### Crystals that contain copper: Debye temperature, longitudinal speed of sound and bulk modulus

For each of 14 crystals that contain copper, the table shows the Debye temperature, longitudinal speed of sound and bulk modulus. These are calculated values (PBEsol, the unnamed code).

```
crystal,elastic Debye temperature (K),longitudinal speed of sound (km/s),bulk modulus (GPa)
ThAl8Cu4 (I4/mmm),411,5.64,112.14
TaCuO3 (R-3c),378,5.91,237.11
Ga3CuP2Se2 (P-4m2),343,5.15,77.89
Ta4Cu3 (P6/mmm),342,4.75,204.23
AlCu2Ag (P-3m1),332,4.90,130.43
Al3CuP2Te2 (P-4m2),329,5.31,71.47
Zr4Ti4Cu3Ag (I4mm),317,5.05,120.31
Cu3Sn (P6_3/mmc),313,4.55,129.64
AlGa2Cu3S6 (C2/m),291,5.15,78.89
BeCu2GeTe2Se2 (C2),273,4.29,65.05
BeCu2GeTe3Se (P1),261,4.16,62.00
Ga2CuAgSe4 (I-4),243,4.14,65.53
GaCuHg2Se4 (I-4),196,3.51,60.09
Cu2HgGeTe4 (I-42m),195,3.49,53.96
```

By bulk modulus, TaCuO3 comes out on top with 237.11 GPa and Cu2HgGeTe4 at the bottom with 53.96 GPa. On the whole, the Debye temperature and the bulk modulus rise together, though not in every case. Ga3CuP2Se2 and Cu3Sn run the other way. The Debye temperature of Ga3CuP2Se2, at 343 K, is higher than the 313 K of Cu3Sn, yet the bulk modulus of Ga3CuP2Se2 is lower, at 77.89 GPa against 129.64 GPa. Ga3CuP2Se2 and Ta4Cu3 have nearly the same Debye temperature (343 K and 342 K) but clearly different bulk modulus (77.89 GPa and 204.23 GPa). In the table, 5 crystals contain selenium. Their mean bulk modulus is 66.11 GPa, compared with 126.46 GPa for the rest.